## Palladium-doped crystals that contain platinum: change in volume per atom and substitution energy

Below are 17 palladium-doped crystals that contain platinum. For each one, the table gives change in volume per atom and substitution energy. The values come from PBEsol calculations in the unnamed plane-wave code.

| crystal | crystal structure | defect | change in volume (%) | substitution energy (eV) |
|---|---|---|---|---|
| Al2NiPt | I4/mmm | Pd-doped, cell of 32 atoms | -0.2 | 0.313 |
| FePt3 | P4/mmm | Pd-doped, cell of 32 atoms | -0.1 | 0.133 |
| PtMo3 | Pm-3n | Pd-doped, cell of 32 atoms | -0.1 | 0.711 |
| VPt3 | I4/mmm | Pd-doped, cell of 32 atoms | -0.1 | 0.073 |
| MnFe3Ni2Pt2 | Pmmm | Pd-doped, cell of 32 atoms | -0.1 | 0.505 |
| Ag3Pt | Cu3Au type | Pd-doped, cell of 32 atoms | 0.0 | -0.274 |
| Pt3Ru2 | R-3m | Pd-doped, cell of 35 atoms | -0.1 | -0.104 |
| SrPt3P | P4/nmm | Pd-doped, cell of 30 atoms | 0.1 | -0.020 |
| CuPt7 | Fm-3m | Pd-doped, cell of 32 atoms | -0.1 | 0.011 |
| AlPt3 | Cu3Au type | Pd-doped, cell of 32 atoms | -0.1 | 0.101 |
| Pt2Si | P31m | Pd-doped, cell of 27 atoms | -0.2 | -0.377 |
| CoPtSi2 | Pmn2_1 | Pd-doped, cell of 32 atoms | -0.2 | 0.421 |
| AgPt3 | Cu3Au type | Pd-doped, cell of 32 atoms | -0.1 | -0.090 |
| PtSi | Pnma | Pd-doped, cell of 32 atoms | -0.1 | 0.154 |
| Pt2SiGe | Pm | Pd-doped, cell of 32 atoms | -0.2 | -0.011 |
| MnPt3 | Cu3Au type | Pd-doped, cell of 32 atoms | -0.1 | 0.164 |
| Pt5Rh | P4/mmm | Pd-doped, cell of 54 atoms | -0.1 | 0.045 |

There is no clear link between change in volume per atom and substitution energy in these data. Pd-doped PtMo3 has the highest substitution energy, at 0.711 eV. Pd-doped Pt2Si has the lowest, at -0.377 eV. The defects are neutral. Their energies are for atoms exchanged with the pure elements.